For 10 crystals that contain titanium, the table gives the density of states near the Fermi level and formation energy, as calculated with PBE in GPAW. Mean atomic mass: taken from the formula, not from the calculations.

| crystal | structure | DOS within 0.2 eV of the Fermi level (states/eV per atom) | formation energy (eV/atom) | mean atomic mass (u) |
|---|---|---|---|---|
| Ti3Pb3S2O2 | C2 | 0.6 | -0.976 | 86 |
| HfTi2C3 | P-3m1 | 0.1 | -0.873 | 52 |
| TiTa2CrN4 | P3m1 | 0.5 | -0.764 | 65 |
| Ti2NiPt3Si2 | Pm | 0.7 | -0.685 | 99 |
| HfTi2PbS6 | P4/mmm | 0.6 | -0.739 | 67 |
| TiTaCoRu | P4mm | 0.7 | -0.397 | 97 |
| TiTaPb2O6 | P4/mmm | 0.3 | -2.172 | 74 |
| TiNbCo2 | Pmm2 | 1.0 | -0.229 | 65 |
| HfTiGe2 | Pmma | 0.5 | -0.447 | 93 |
| ZrTi2NiSi4 | Pm | 0.6 | -0.582 | 45 |

- Of all entries, TiNbCo2 has the highest density of states near the Fermi level and HfTi2C3 the lowest: 1.0 states/eV per atom and 0.1 states/eV per atom.
- Crystals with a higher formation energy mostly have a higher density of states near the Fermi level as well.
- Counterexample: HfTiGe2 and Ti3Pb3S2O2. Formation energy: -0.447 eV/atom and -0.976 eV/atom. Density of states near the Fermi level: 0.5 states/eV per atom and 0.6 states/eV per atom. So HfTiGe2 has the higher formation energy and yet the lower density of states near the Fermi level.
- Of the crystals, 3 contain hafnium. Their mean density of states near the Fermi level is 0.4 states/eV per atom, against 0.6 states/eV per atom for the others.